Calculations with LDA in FLEUR MaX-R8.1 have given us the densities of states near the Fermi level of 8 crystals of three elements, which are set out in the table below. All calculations start from structures that had previously been relaxed with PBEsol. Unlike the other columns, the mean atomic mass was not calculated but taken from the formula of each crystal.

```json
[
  {"crystal": "Cu2AgSn", "structure": "Pmmn", "mean atomic mass (u)": 88.42, "DOS within 0.2 eV of the Fermi level (states/eV per atom)": 0.3},
  {"crystal": "CrCS", "structure": "Pmn2_1", "mean atomic mass (u)": 32.02, "DOS within 0.2 eV of the Fermi level (states/eV per atom)": 0.6},
  {"crystal": "Cu2AgSn", "structure": "Pmn2_1", "mean atomic mass (u)": 88.42, "DOS within 0.2 eV of the Fermi level (states/eV per atom)": 0.3},
  {"crystal": "ZrNiSi2", "structure": "Pmn2_1", "mean atomic mass (u)": 51.52, "DOS within 0.2 eV of the Fermi level (states/eV per atom)": 0.3},
  {"crystal": "BaHgP", "structure": "P6_3/mmc", "mean atomic mass (u)": 122.96, "DOS within 0.2 eV of the Fermi level (states/eV per atom)": 0.8},
  {"crystal": "TiNbCu3", "structure": "I4mm", "mean atomic mass (u)": 66.28, "DOS within 0.2 eV of the Fermi level (states/eV per atom)": 0.7},
  {"crystal": "NiPdGe2", "structure": "P2_1/m", "mean atomic mass (u)": 77.59, "DOS within 0.2 eV of the Fermi level (states/eV per atom)": 0.4},
  {"crystal": "MnFeNi6", "structure": "P4/mmm", "mean atomic mass (u)": 57.87, "DOS within 0.2 eV of the Fermi level (states/eV per atom)": 0.9}
]
```

No consistent trend links the density of states near the Fermi level to the mean atomic mass across these crystals.